This memo covers 11 point defects in crystals that contain phosphorus. For each one the table gives the change in volume per atom and distance to the site's neighbours, calculated with PBE+D3 in CP2K 2026.2.

| crystal | crystal structure | defect | change in volume (%) | mean distance to neighbours (Å) |
|---|---|---|---|---|
| B7PN6 | I-4m2 | 14.3% Ge | 13.108 | 2.0795 |
| Al4AsP3 | Amm2 | 25% Pb | 10.138 | 2.7001 |
| Al2In2Sb2AsP | Pmm2 | 12.5% Sn | 2.075 | 2.7813 |
| Al7As6P | Imm2 | Cd-doped, cell of 28 atoms | 1.390 | 2.5838 |
| In2AsP | C222 | S-doped, +1% biaxial strain in the (110) plane, cell of 32 atoms | 0.085 | 2.6790 |
| Al2AsP | R3m | Ga-doped, cell of 28 atoms | 0.049 | 2.4309 |
| Cd2PCl | R3m | S-doped, +2.4% biaxial strain in the (0001) plane, cell of 28 atoms | -0.134 | 2.5938 |
| Al2PN | R-3m | C-doped, cell of 28 atoms | -0.203 | 2.1142 |
| Ga2InAs2P | P3m1 | 25% Si | -0.693 | 2.4131 |
| K4HgP2 | R-3m | Sr-doped, cell of 28 atoms | -1.430 | 3.6210 |
| InBP2 | P-4m2 | Ge-doped, cell of 32 atoms | -1.546 | 2.3756 |

Comparing change in volume per atom with distance to the site's neighbours across these crystals gives no recognisable trend.